### Overview of formation energy, Young's modulus and volume per atom in crystals that contain boron

All 8 crystals that contain boron in the table were calculated in UPET with PET-OMat-S, and the formation energy, Young's modulus and volume per atom given are the resulting values.

| crystal | formation energy (eV/atom) | Young's modulus (GPa) | volume per atom (Å³) |
|---|---|---|---|
| Ag2B (Pnnm) | 0.76 | 45 | 15.71 |
| GaB3Sb4 (Amm2) | 0.39 | 120 | 21.11 |
| B6Sb5P (P3m1) | 0.33 | 200 | 17.24 |
| CoNi2PtB2 (Fmm2) | -0.18 | 165 | 9.67 |
| Rh2B (Pnnm) | -0.27 | 173 | 12.10 |
| ZrCr3B2 (P6/mmm) | -0.29 | 239 | 11.41 |
| Hf2Nb4B5 (C2) | -0.52 | 295 | 13.91 |
| Al2GaBN4 (Ama2) | -1.00 | 359 | 9.59 |

The Young's modulus and the formation energy run roughly against each other in this table, in that a higher Young's modulus usually comes with a lower formation energy. One exception is B6Sb5P against CoNi2PtB2: B6Sb5P has the higher Young's modulus (200 GPa against 165 GPa), yet its formation energy is higher, at 0.33 eV/atom compared with -0.18 eV/atom. Al2GaBN4 has the highest Young's modulus in the table, at 359 GPa, while Ag2B has the lowest Young's modulus, at 45 GPa.